# Results for crystals that contain tantalum: effective electron mass, formation energy and mean nearest-neighbour distance

The table below lists effective electron mass, formation energy and mean nearest-neighbour distance for 9 crystals that contain tantalum, all calculated with rSCAN in VASP 6.6.1.

| crystal | electron mass (mₑ) | formation energy (eV/atom) | mean nearest-neighbour distance (Å) |
|---|---|---|---|
| Ta4Fe4Bi3Sb (P-43m) | 0.4 | 0.139 | 2.5908 |
| Ta4Fe4BiSb3 (P-43m) | 0.4 | -0.087 | 2.5644 |
| RbTaN2 (R-3m) | 0.5 | -0.932 | 2.3206 |
| NaTaN2 (R-3m) | 0.6 | -1.152 | 2.2020 |
| TaPb2BiO6 (Amm2) | 0.5 | -1.901 | 2.0699 |
| TaAlGe2O6 (P4/mmm) | 0.3 | -2.140 | 2.0091 |
| ScTa2AlO8 (P2) | 1.8 | -3.374 | 1.9262 |
| LaScTa2O8 (P2) | 2.4 | -3.501 | 1.9785 |
| LuScTa2O8 (P2) | 1.8 | -3.542 | 1.9641 |

Of all the crystals listed, Ta4Fe4Bi3Sb has the highest formation energy (0.139 eV/atom) and LuScTa2O8 the lowest (-3.542 eV/atom). Sorting by formation energy mostly sorts by mean nearest-neighbour distance as well: crystals with a higher formation energy generally show a larger mean nearest-neighbour distance. Compare ScTa2AlO8 with LaScTa2O8: ScTa2AlO8 has the higher formation energy, -3.374 eV/atom against -3.501 eV/atom, and still its mean nearest-neighbour distance is smaller, 1.9262 Å against 1.9785 Å. Taking the 3 crystals that contain scandium as one group, their mean formation energy is -3.472 eV/atom, while the rest of the table averages -1.012 eV/atom.